For 13 crystals of space group P3m1, the elastic constant C13, Young's modulus and effective hole mass were calculated with PBE using VASP, and the results are collected in the table below.

```
crystal      C13 (GPa)  Young's modulus (GPa)  hole mass (mₑ)
YScN2            92.53                  133.0            0.46
AlGa5As2P4       25.84                  109.1            0.17
Al3SbAsP         31.96                   92.9            0.24
Al4SbAs2P        30.72                   91.9            0.27
Zn3Te2Se         26.42                   60.8            0.18
Zn4Te3Se         24.46                   58.3            0.20
Zn2CdSe3         31.99                   56.2            0.21
BeCd2TeSe2       31.35                   50.8            0.23
Mg3Se2S          31.33                   46.5            0.59
Mg3HgSeS3        34.98                   46.5            0.34
Cd2HgS3          35.95                   45.6            0.14
Mg2Cd2TeSe3      28.68                   38.5            0.42
CsAu3PCl          6.33                   11.8            0.33
```

There is no obvious connection between the Young's modulus and the effective hole mass of these crystals. The 3 crystals that contain magnesium have a mean effective hole mass of 0.45 mₑ, compared with 0.24 mₑ for the rest.

Although the Young's modulus of Mg3Se2S (46.5 GPa) is close to that of Cd2HgS3 (45.6 GPa), their effective hole mass differs markedly: 0.59 mₑ against 0.14 mₑ. At 0.59 mₑ, the effective hole mass of Mg3Se2S is the largest in the set. At the other end, Cd2HgS3 has an effective hole mass of 0.14 mₑ.